The table below collects the calculated band gap and density of 10 crystals that contain strontium, obtained with vdW-DF-C09 in SIESTA. As for the mean atomic mass, it follows from the formula and involves no calculation.

```
crystal          structure  band gap (eV)  density (g/cm³)  mean atomic mass (u)
Sr2ClF3              Pn-3m           5.86             3.77                 44.61
SrPbF4              P4/nmm           3.90             6.52                 61.80
SrHfO3    cubic perovskite           3.67             7.54                 62.82
SrHfO3              P4/mbm           3.62             7.69                 62.82
Sr2ZnWO6            P2_1/c           3.01             6.95                 52.05
SrS              rock salt           2.41             3.72                 59.84
SrLiN             P4_2/mmc           0.25             3.36                 36.19
SrZrTe6               Amm2           0.00             6.57                118.06
SrRuO3    cubic perovskite           0.00             6.51                 47.34
SrIrO3    cubic perovskite           0.00             8.86                 65.57
```

Between SrLiN and SrIrO3 lies the full spread in density, from 3.36 g/cm³ to 8.86 g/cm³. Broadly, the density and the mean atomic mass move in the same direction: the higher the one, the higher the other, with some exceptions.

An exception appears with SrHfO3 (P4/mbm) and SrZrTe6. Although SrHfO3 (P4/mbm) has the higher density (7.69 g/cm³ against 6.57 g/cm³), its mean atomic mass of 62.82 u is lower than the 118.06 u of SrZrTe6. Although the atoms of SrZrTe6 are heavier than those of SrHfO3 (P4/mbm), each occupies more space, 29.843 Å³ against 13.560 Å³, and this makes SrZrTe6 the less dense crystal. On average, the density is 7.51 g/cm³ for the 5 crystals that contain oxygen, against 4.79 g/cm³ for the rest.